Calculated work function and density of states near the Fermi level for films with (110) faces

Below are the work function and density of states near the Fermi level of 12 films with (110) faces. They were calculated with VASP 6.6.1, using r2SCAN.

| crystal | crystal structure | film | work function (eV) | DOS within 0.2 eV of the Fermi level (states/eV per atom) |
|---|---|---|---|---|
| NiSi(110) | Pmmn | 8.8 Å | 4.83 | 0.236 |
| TiNbC2(110) | P4/mmm | 6.6 Å | 3.65 | 0.261 |
| SrSi2(110) | I4_1/amd | 4.7 Å | 2.90 | 0.360 |
| TiH2(110) | fluorite | 4.6 Å | 3.25 | 0.526 |
| VWGe4(110) | C2/m | 9.1 Å | 4.92 | 0.550 |
| MoAs2(110) | C2/m | 12.1 Å | 4.78 | 0.552 |
| LaIrP(110) | I4_1md | 4.4 Å | 2.83 | 0.579 |
| Mo(110) | bcc | 15.5 Å | 4.57 | 0.690 |
| TiSi(110) | Pnma | 6.3 Å | 4.01 | 0.706 |
| TaNbRu2(110) | P4/mmm | 4.3 Å | 4.41 | 0.905 |
| YHg(110) | CsCl type | 10.4 Å | 3.62 | 1.060 |
| MgSc(110) | CsCl type | 7.6 Å | 3.92 | 1.393 |

VWGe4(110) had the largest work function in the table (4.92 eV), and LaIrP(110) had the smallest work function (2.83 eV). Comparing work function with density of states near the Fermi level for these crystals gave no clear tendency in either direction. A similar work function did not mean a similar density of states near the Fermi level: TiNbC2(110) and YHg(110) had 3.65 eV and 3.62 eV, yet 0.261 states/eV per atom and 1.060 states/eV per atom.